**Films that contain cadmium: density of states near the Fermi level and work function**

The density of states near the Fermi level and work function of 6 films that contain cadmium in this table come from PBE calculations in PySCF. Structures had been relaxed with PBEsol before these calculations.

| crystal | crystal structure | film | DOS within 0.2 eV of the Fermi level (states/eV per atom) | work function (eV) |
|---|---|---|---|---|
| CdSnAsP(11-20) | R3m | 6.4 Å | 0.349 | 5.1 |
| Li2ZnCd(111) | – | 8 Å, Zn at the surface | 0.455 | 2.7 |
| Li2InCd(111) | – | 8 Å, In at the surface | 0.431 | 4.2 |
| In2Cd(001) | C2/m | 22.8 Å | 0.434 | 3.9 |
| CdAgSb(110) | half-Heusler | 6.9 Å | 0.401 | 4.5 |
| LiCd(111) | – | 8 Å, Cd at the surface | 0.413 | 4.0 |

The density of states near the Fermi level is highest for Li2ZnCd(111), at 0.455 states/eV per atom, and lowest for CdSnAsP(11-20), at 0.349 states/eV per atom. The density of states near the Fermi level and the work function tend to move in opposite directions: a higher density of states near the Fermi level mostly comes with a smaller work function. Compare Li2InCd(111) and LiCd(111): the density of states near the Fermi level is higher for Li2InCd(111) (0.431 states/eV per atom, against 0.413 states/eV per atom), but the work function is larger (4.2 eV, against 4.0 eV). Averaged over the 3 crystals that contain lithium, the density of states near the Fermi level is 0.433 states/eV per atom. The remaining crystals average 0.395 states/eV per atom.